Using VASP with PBE, we obtained the net spin moment per atom and formation energy of 10 crystals of three elements, listed in the table below.

| crystal | structure | net moment per atom (μB) | formation energy (eV/atom) |
|---|---|---|---|
| FePdB | Cm | 0.79 | -0.066 |
| K5CoP2 | P6_3/mmc | 0.25 | -0.182 |
| Co8Pd3Ir3 | P3m1 | 1.18 | 0.075 |
| LaAl3Co2 | Cmcm | 0.00 | -0.498 |
| FeMoB2 | I4_1md | 0.44 | -0.384 |
| Nb3Cr3C | Fd-3m | 0.00 | -0.179 |
| LaNi4B | P6/mmm | 0.00 | -0.418 |
| MnCoPb | P6_3/mmc | 1.41 | 0.388 |
| Mn6Sn4C | P6_3/mmc | 1.08 | -0.024 |
| BaGa9Ni2 | P6/mmm | 0.00 | -0.325 |

As the net spin moment per atom grows, the formation energy tends to grow with it, though not in every case. FeMoB2 and Nb3Cr3C go against this tendency. FeMoB2 has the larger net spin moment per atom (0.44 μB against 0.00 μB), yet its formation energy, -0.384 eV/atom, is lower than that of Nb3Cr3C, -0.179 eV/atom.